Listed: minimum direct gap, effective hole mass and volume per atom of 13 crystals of space group P312, computed with PBEsol in VASP.

```
crystal    minimum direct gap (eV)  hole mass (mₑ)  volume per atom (Å³)
LiZnAlF6                       6.1            1.95                 10.06
SiGeO4                         4.3            2.09                 16.63
CaHfMoO6                       2.8            4.37                 13.17
CaSnPbCl6                      2.8            0.84                 29.22
BaTaSbO6                       2.7            1.86                 15.81
GeSnO4                         2.5            3.25                 20.46
PbSbAsO6                       2.4            0.64                 13.74
SrPtTeO6                       2.3            2.72                 14.19
GaBiTeO6                       2.3            0.62                 12.88
ScAlCu2O4                      2.2            3.66                 11.23
SrBiSbO6                       2.0            3.71                 15.28
CaBiAsO6                       1.9            3.71                 13.17
ScInCu2O4                      1.3            2.61                 13.19
```

No consistent trend links the volume per atom to the minimum direct gap across these crystals. At 29.22 Å³, the volume per atom of CaSnPbCl6 is the largest in the table. The smallest is that of LiZnAlF6, at 10.06 Å³.